Degree of spin polarisation near the Fermi level, density of states near the Fermi level and maximum atomic spin moment for a set of crystals of three elements

For 15 crystals of three elements, the degree of spin polarisation near the Fermi level, density of states near the Fermi level and maximum atomic spin moment were calculated with r2SCAN in Quantum ESPRESSO and collected in the table below. Before these calculations, all structures were relaxed with PBEsol. The mean atomic mass in the table was not a result of the calculations but followed from the formula.

| crystal | degree of spin polarisation (%) | DOS within 0.2 eV of the Fermi level (states/eV per atom) | max. spin moment of an atom (μB) | mean atomic mass (u) |
|---|---|---|---|---|
| BaCoO3 (P6_3/mmc) | 100.00 | 0.4 | 0.819 | 48.9 |
| Co2NiAg (P4/mmm) | 75.48 | 1.0 | 2.071 | 71.1 |
| FeNi2Pt (Pmm2) | 62.03 | 0.8 | 3.314 | 92.1 |
| Fe2PdPt (I4/mmm) | 59.90 | 0.6 | 3.339 | 103.3 |
| Fe3PdPt (P4mm) | 57.96 | 0.5 | 3.331 | 93.8 |
| AlFe3C (Pm-3m) | 53.57 | 0.6 | 2.068 | 41.3 |
| MnFeNi6 (P4/mmm) | 45.08 | 0.5 | 3.677 | 57.9 |
| Co2NiIr (P4/mmm) | 43.42 | 0.7 | 2.125 | 92.2 |
| AlCo3Cu4 (P3m1) | 41.30 | 0.4 | 2.002 | 57.2 |
| Co3Cu4Pt (P3m1) | 39.74 | 0.5 | 2.027 | 78.3 |
| BaMnAu2 (P4/mmm) | 39.25 | 0.6 | 4.348 | 146.6 |
| Mn2FeCo (Immm) | 34.12 | 0.8 | 3.192 | 56.2 |
| CoW6Mo (P-6m2) | 25.88 | 1.1 | 1.649 | 157.2 |
| Mn2CoO3 (P-3m1) | 15.59 | 0.7 | 4.060 | 36.1 |
| CoNi3B2 (Fmm2) | 15.36 | 0.5 | 1.367 | 42.8 |

The degree of spin polarisation near the Fermi level ranged from 15.36 % for CoNi3B2 to 100.00 % for BaCoO3. In this set, the mean atomic mass did not follow the degree of spin polarisation near the Fermi level in any clear way.